## Films with (110) faces: computed density of states near the Fermi level and net spin moment per atom

For 16 films with (110) faces, density of states near the Fermi level and net spin moment per atom were calculated with r2SCAN in the unnamed code. The table sums up what came out. The crystal structures had been relaxed beforehand with PBE.

| crystal | crystal structure | film | DOS within 0.2 eV of the Fermi level (states/eV per atom) | net moment per atom (μB) |
|---|---|---|---|---|
| Fe2NiRu(110) | P4/mmm | 4.2 Å | 0.785 | 2.11 |
| Fe3Si(110) | Fm-3m | 4.0 Å | 1.003 | 1.96 |
| Co(110) | fcc | 7.5 Å | 0.934 | 1.85 |
| SrEuO2(110) | P4/mmm | 10.3 Å | 0.429 | 1.75 |
| CoPt(110) | P4/mmm | 3.8 Å | 0.922 | 1.33 |
| FeCo3B2(110) | Fmm2 | 7.3 Å | 0.534 | 1.13 |
| CoAu(110) | P4/mmm | 5.9 Å | 0.657 | 1.04 |
| MnAlNiSi(110) | F-43m | 8.0 Å | 0.619 | 0.75 |
| TiFeB2(110) | Pmn2_1 | 8.0 Å | 0.437 | 0.47 |
| Ti2AlGa(110) | – | 8 Å, Ga at the surface | 0.645 | 0.40 |
| Ti2AlPt(110) | – | 8 Å, Pt at the surface | 0.835 | 0.35 |
| Nb2Ni5Mo3Si5(110) | – | 10 Å, Nb at the surface | 0.612 | 0.22 |
| Al2CoNi(110) | – | 10 Å, Al at the surface | 0.441 | 0.17 |
| Al2CoCu(110) | P4/mmm | 12.2 Å | 0.348 | 0.17 |
| ZrTi3VN5(110) | I4mm | 6.5 Å | 0.343 | 0.14 |
| MnFeB8(110) | P2/m | 5.0 Å | 0.142 | 0.08 |

The density of states near the Fermi level is highest for Fe3Si(110), at 1.003 states/eV per atom, and lowest for MnFeB8(110), at 0.142 states/eV per atom. In most cases a larger net spin moment per atom goes along with a higher density of states near the Fermi level. Compare SrEuO2(110) with Ti2AlPt(110): SrEuO2(110) has the larger net spin moment per atom, 1.75 μB against 0.35 μB, and still its density of states near the Fermi level is lower, 0.429 states/eV per atom against 0.835 states/eV per atom. The 3 crystals that contain boron have a mean density of states near the Fermi level of 0.371 states/eV per atom, against 0.659 states/eV per atom for the rest.